For 13 crystals of space group I-42m, the lattice parameter a, formation energy and extinction coefficient at 589 nm were obtained from PBEsol calculations carried out in GPAW 26.7.0, and the results are compiled below.

```json
[
  {"crystal": "Cu2HgGeTe4", "a (Å)": 6.1329, "formation energy (eV/atom)": -0.10, "extinction coefficient at 589 nm": 1.24},
  {"crystal": "CdCu2GeSe4", "a (Å)": 5.7359, "formation energy (eV/atom)": -0.32, "extinction coefficient at 589 nm": 0.77},
  {"crystal": "ZrZnCu2Se4", "a (Å)": 5.7020, "formation energy (eV/atom)": -0.59, "extinction coefficient at 589 nm": 1.56},
  {"crystal": "CdCu2SiSe4", "a (Å)": 5.6922, "formation energy (eV/atom)": -0.36, "extinction coefficient at 589 nm": 0.86},
  {"crystal": "Cu2ZnSnSe4", "a (Å)": 5.6652, "formation energy (eV/atom)": -0.37, "extinction coefficient at 589 nm": 0.83},
  {"crystal": "GaInAu2S4", "a (Å)": 5.5799, "formation energy (eV/atom)": -0.33, "extinction coefficient at 589 nm": 0.81},
  {"crystal": "ZnCu2GeSe4", "a (Å)": 5.5647, "formation energy (eV/atom)": -0.34, "extinction coefficient at 589 nm": 0.67},
  {"crystal": "GaInAg2S4", "a (Å)": 5.5075, "formation energy (eV/atom)": -0.46, "extinction coefficient at 589 nm": 0.51},
  {"crystal": "Cu2HgGeS4", "a (Å)": 5.4767, "formation energy (eV/atom)": -0.35, "extinction coefficient at 589 nm": 1.15},
  {"crystal": "Li2GaInS4", "a (Å)": 5.4190, "formation energy (eV/atom)": -0.99, "extinction coefficient at 589 nm": 0.05},
  {"crystal": "GaInCu2S4", "a (Å)": 5.4117, "formation energy (eV/atom)": -0.57, "extinction coefficient at 589 nm": 0.74},
  {"crystal": "ZnCu2GeS4", "a (Å)": 5.2652, "formation energy (eV/atom)": -0.49, "extinction coefficient at 589 nm": 0.71},
  {"crystal": "Zr3HfO8", "a (Å)": 5.0557, "formation energy (eV/atom)": -3.53, "extinction coefficient at 589 nm": 0.00}
]
```

With 1.56, the extinction coefficient at 589 nm of ZrZnCu2Se4 is the highest in the set. The lowest extinction coefficient at 589 nm, 0.00, is calculated for Zr3HfO8. A larger lattice parameter a is generally accompanied by a higher extinction coefficient at 589 nm, although the trend is not strict. This tendency is not followed by CdCu2GeSe4 and Cu2HgGeS4. Although the lattice parameter a of CdCu2GeSe4 is larger (5.7359 Å against 5.4767 Å), its extinction coefficient at 589 nm of 0.77 is lower than the 1.15 of Cu2HgGeS4.

Calculations of this kind do not indicate whether all of the listed crystals can be prepared, and some have been proposed only in theory.